Crystals of space group P31m: effective hole mass and band gap

This entry covers 7 crystals of space group P31m. Their effective hole mass and band gap come from r2SCAN calculations run in VASP 6.6.1.

| crystal | hole mass (mₑ) | band gap (eV) |
|---|---|---|
| Si6GeSn5 | 0.130 | 0.339 |
| GeSn6C5 | 0.151 | 0.365 |
| Mg5Cd6HgTe6S6 | 0.366 | 0.875 |
| Cd6Te5Se | 0.247 | 1.096 |
| Al6As3P2N | 0.349 | 1.314 |
| Sc3Al3GaB5N12 | 0.986 | 2.515 |
| Cs4Au6S5 | 2.645 | 2.566 |

Crystals with a larger band gap mostly have a larger effective hole mass as well. Cd6Te5Se and Mg5Cd6HgTe6S6 go against this: Cd6Te5Se has a band gap of 1.096 eV and Mg5Cd6HgTe6S6 one of 0.875 eV, but the effective hole mass is 0.247 mₑ for Cd6Te5Se and 0.366 mₑ for Mg5Cd6HgTe6S6, so that of Cd6Te5Se is smaller.

Whether all of these crystals can be made is not something these calculations show. A few of them exist only on paper.